Here we compare minimum direct gap, electron affinity and ionisation energy for 9 films with (11-20) faces. The values come from calculations with r2SCAN, run in VASP.

| crystal | crystal structure | film | minimum direct gap (eV) | electron affinity (eV) | ionisation energy (eV) |
|---|---|---|---|---|---|
| CdPb4Te4S(11-20) | R3m | 6.6 Å | 0.6 | 4.181 | 4.7 |
| Mg4Se3S(11-20) | P-6m2 | 4.5 Å | 3.2 | 2.924 | 6.1 |
| NaSnP(11-20) | P6_3mc | 3.9 Å | 1.0 | 2.977 | 3.9 |
| NaYS2(11-20) | R-3m | 5.9 Å | 2.0 | 2.670 | 4.7 |
| BaHfAs2(11-20) | R-3m | 4.0 Å | 1.3 | 2.679 | 4.0 |
| MgO(11-20) | wurtzite | 9.9 Å | 3.8 | 2.099 | 5.9 |
| BaAgAs(11-20) | P6_3/mmc | 11.4 Å | 0.3 | 3.219 | 3.5 |
| AlGa2SbAs2(11-20) | P3m1 | 8.2 Å | 1.5 | 3.986 | 5.1 |
| Y2ScAlO6(11-20) | P-6m2 | 5.3 Å | 3.5 | 1.590 | 5.0 |

In most cases, the ionisation energy is higher when the minimum direct gap is larger. This is a tendency, not a law. One exception is BaHfAs2(11-20) compared with CdPb4Te4S(11-20). The minimum direct gap of BaHfAs2(11-20) is larger (1.3 eV against 0.6 eV). Its ionisation energy, 4.0 eV, is still lower than the 4.7 eV of CdPb4Te4S(11-20).